This table holds 18 crystals that contain antimony. The elastic constant C44, density, Poisson's ratio and Debye temperature shown for each were calculated with SevenNet-0 in SevenNet 0.13.0.

| crystal | structure | C44 (GPa) | density (g/cm³) | Poisson's ratio | elastic Debye temperature (K) |
|---|---|---|---|---|---|
| Ag3SbO4 | P-43n | 9 | 6.656 | 0.429 | 173 |
| NaPd4Sb2 | R-3m | 10 | 8.105 | 0.405 | 155 |
| Ti2CoRuSb2 | R3m | 32 | 7.500 | 0.393 | 247 |
| FeSb3 | Im-3 | 13 | 7.330 | 0.385 | 192 |
| Ga5SbP2N2 | R3m | 14 | 4.929 | 0.382 | 224 |
| Pb2SbF | P4/mmm | 12 | 8.123 | 0.378 | 136 |
| In3SbAs2 | P3m1 | 14 | 5.344 | 0.346 | 167 |
| BaZrNi2Sb2 | R3m | 21 | 6.574 | 0.331 | 209 |
| Al7Sb2As2P3 | R3m | 19 | 3.357 | 0.330 | 319 |
| Al3InSb2P2 | R3m | 16 | 3.877 | 0.328 | 257 |
| Al2In2SbAs3 | R3m | 19 | 4.684 | 0.327 | 227 |
| Al4SbAs2P | R3m | 21 | 3.521 | 0.322 | 315 |
| Hf2Sb2O7 | Fd-3m | 63 | 7.906 | 0.310 | 414 |
| Ca2SbF | P4/mmm | 17 | 3.600 | 0.301 | 265 |
| ScPb2SbO6 | Fm-3m | 69 | 8.200 | 0.283 | 417 |
| BSbO4 | P3_121 | 27 | 4.457 | 0.240 | 344 |
| K2NbSbO6 | P4/mmm | 91 | 4.867 | 0.224 | 653 |
| Li16Sb2N8O | R-3 | 66 | 2.969 | 0.208 | 646 |

The highest Poisson's ratio in the table belongs to Ag3SbO4 (0.429), the lowest to Li16Sb2N8O (0.208). A higher Debye temperature tends to come with a lower Poisson's ratio here, although the pattern is not strict. Compare Ti2CoRuSb2 with In3SbAs2: with Debye temperature values of 247 K and 167 K, the Debye temperature of Ti2CoRuSb2 is higher. Its Poisson's ratio, however, is higher, at 0.393 against 0.346. Another pair that breaks the pattern is Ag3SbO4 and Pb2SbF. Of the two, Ag3SbO4 has the higher Debye temperature (173 K against 136 K), but its Poisson's ratio of 0.429 is higher than the 0.378 found for Pb2SbF. Averaged over the 6 crystals that contain oxygen, the Poisson's ratio is 0.282, against 0.352 for the rest.